### Volume per atom, band gap and formation energy for a set of crystals of space group R-3

Here we list volume per atom, band gap and formation energy for 9 crystals of space group R-3. The calculations used SCAN and were run in VASP 6.6.1.

| crystal | volume per atom (Å³) | band gap (eV) | formation energy (eV/atom) |
|---|---|---|---|
| La2ScAlO6 | 12.0 | 4.992 | -3.8156 |
| LiVO3 | 9.6 | 2.834 | -2.5685 |
| In6MoO12 | 12.3 | 2.663 | -1.9075 |
| In6WO12 | 12.3 | 2.602 | -1.9485 |
| In6TeO12 | 12.3 | 1.788 | -1.7530 |
| VAgO3 | 11.8 | 1.531 | -1.8541 |
| CrIn6O12 | 11.9 | 1.021 | -1.7421 |
| VCuO3 | 9.8 | 0.695 | -1.9562 |
| VAuO3 | 12.0 | 0.563 | -1.5356 |

The highest formation energy belongs to VAuO3 (-1.5356 eV/atom). The lowest formation energy belongs to La2ScAlO6 (-3.8156 eV/atom). In most cases, the band gap is smaller where the formation energy is higher. This is a tendency, not a rule. One exception is In6TeO12. It has a higher formation energy than VCuO3 (-1.7530 eV/atom against -1.9562 eV/atom), but its band gap is larger (1.788 eV against 0.695 eV).